For 7 crystals that contain magnesium, the phonon-limited resistivity at 300 K and electron mean free path at 300 K were calculated with PBEsol in the unnamed code. The results are given below. The mean atomic mass is not a calculated result but follows directly from the formula.

```
crystal              mean atomic mass (u)  resistivity from phonons at 300 K (μΩ cm)  electron mean free path at 300 K (nm)
MgPd3 (I4/mmm)                       85.9                                         13                                  17.25
MgCu2 (cubic Laves)                  50.5                                          5                                  19.31
LiMg (CsCl type)                     15.6                                          7                                  15.44
LaMg2Ge2 (P-3m1)                     66.6                                         21                                   7.99
MgZr2Ti (P4/mmm)                     63.7                                         41                                   3.78
LiMg (Cmme)                          15.6                                          7                                  16.58
Mg3N (P6_322)                        21.7                                         62                                   3.34
```

There is an inverse tendency: where the electron mean free path at 300 K is longer, the phonon-limited resistivity at 300 K is usually lower. MgPd3 is an exception to this: its electron mean free path at 300 K is longer than that of LiMg (CsCl type) (17.25 nm against 15.44 nm), yet its phonon-limited resistivity at 300 K is higher (13 μΩ cm against 7 μΩ cm). Of the crystals in the table, MgCu2 has the longest electron mean free path at 300 K, at 19.31 nm, and Mg3N has the shortest electron mean free path at 300 K, at 3.34 nm.